This table holds calculated volume per atom and elastic constant C11 for 6 crystals that contain germanium. The method was PBE, and the program was VASP 6.6.1.

| crystal | structure | volume per atom (Å³) | C11 (GPa) |
|---|---|---|---|
| Ca3GeS | Pm-3m | 29.122 | 103.78 |
| SiGe | zinc blende | 21.912 | 130.57 |
| SiGeO4 | F-43m | 19.203 | 154.78 |
| SrGeN2 | P4/nmm | 14.405 | 151.57 |
| GeSnO4 | I-4m2 | 12.576 | 260.17 |
| Ga2Ge2O7 | Fd-3m | 10.002 | 422.67 |

As a rule, though not in every case, the crystals with a larger volume per atom have a lower elastic constant C11. An exception is SiGeO4. Its volume per atom, 19.203 Å³, is larger than that of SrGeN2, 14.405 Å³, but its elastic constant C11, 154.78 GPa, is higher than the 151.57 GPa of SrGeN2.

The elastic constant C11 averages 279.21 GPa among the 3 crystals that contain oxygen and 128.64 GPa among the rest. The elastic constant C11 is highest for Ga2Ge2O7 and lowest for Ca3GeS.